Crystals of space group R3 that contain oxygen, calculated band gap, volume per atom and lattice parameter c

Calculated values (vdW-DF-cx, SIESTA) of the band gap, volume per atom and lattice parameter c are tabulated for 8 crystals of space group R3 that contain oxygen.

<table>
<tr><th>crystal</th><th>band gap (eV)</th><th>volume per atom (Å³)</th><th>c (Å)</th></tr>
<tr><td>Al3GaO6</td><td>4.530</td><td>9.003</td><td>13.1399</td></tr>
<tr><td>LaSc2AlO6</td><td>4.339</td><td>11.486</td><td>13.4423</td></tr>
<tr><td>LaYScAlO6</td><td>4.322</td><td>12.400</td><td>13.6008</td></tr>
<tr><td>Al2GaInO6</td><td>2.905</td><td>10.034</td><td>13.4306</td></tr>
<tr><td>KLiNb2O6</td><td>2.641</td><td>12.324</td><td>13.9529</td></tr>
<tr><td>ScGa2InO6</td><td>2.581</td><td>11.157</td><td>14.0629</td></tr>
<tr><td>Li2BiSbO6</td><td>1.230</td><td>12.259</td><td>14.3272</td></tr>
<tr><td>TiGa3O6</td><td>0.000</td><td>10.270</td><td>13.6181</td></tr>
</table>

Lattice parameter c: maximum for Li2BiSbO6 (14.3272 Å), minimum for Al3GaO6 (13.1399 Å). A tendency is seen for the band gap to be smaller in crystals whose lattice parameter c is larger.

An exception is ScGa2InO6: its lattice parameter c is larger than that of TiGa3O6 (14.0629 Å against 13.6181 Å), yet its band gap is larger (2.581 eV against 0.000 eV). A mean lattice parameter c of 13.4034 Å is found for the 4 crystals that contain aluminium, against 13.9903 Å for the rest. Similar lattice parameter c, different band gap: LaYScAlO6 has 13.6008 Å and 4.322 eV, TiGa3O6 has 13.6181 Å and 0.000 eV.